**Density of states near the Fermi level, work function and maximum atomic spin moment of films with (110) faces that contain iron**

The table lists density of states near the Fermi level, work function and maximum atomic spin moment for 6 films with (110) faces that contain iron. All values were calculated with RPBE in VASP. PBEsol was used for an earlier relaxation of the crystal structures.

| crystal | crystal structure | film | DOS within 0.2 eV of the Fermi level (states/eV per atom) | work function (eV) | max. spin moment of an atom (μB) |
|---|---|---|---|---|---|
| Mn2FeCuPd2Si2(110) | – | 8 Å, Cu at the surface | 0.5 | 4.445 | 3.9 |
| MnFe2Co(110) | P4mm | 7.9 Å | 1.2 | 4.606 | 3.0 |
| Fe(110) | bcc | 7.9 Å | 1.2 | 4.650 | 2.5 |
| InFeCo2(110) | Heusler | 8.3 Å | 0.8 | 4.339 | 2.8 |
| FeNi(110) | P4/mmm | 7.0 Å | 1.0 | 4.449 | 2.9 |
| MnFePdSi(110) | – | 8 Å, Fe at the surface | 0.6 | 4.456 | 3.7 |

For Mn2FeCuPd2Si2(110), the maximum atomic spin moment is 3.9 μB. No other crystal in the table reaches this value. At the other end, Fe(110) has the smallest maximum atomic spin moment, 2.5 μB. In this table, a higher density of states near the Fermi level tends to go with a smaller maximum atomic spin moment. The tendency has exceptions.

Compare MnFe2Co(110) with InFeCo2(110). The density of states near the Fermi level is 1.2 states/eV per atom for MnFe2Co(110) and 0.8 states/eV per atom for InFeCo2(110), so it is higher for MnFe2Co(110). The maximum atomic spin moment is 3.0 μB for MnFe2Co(110) and 2.8 μB for InFeCo2(110), which is larger for MnFe2Co(110). Of the crystals in the table, 3 contain manganese. Their mean maximum atomic spin moment is 3.5 μB. For the rest the mean is 2.7 μB.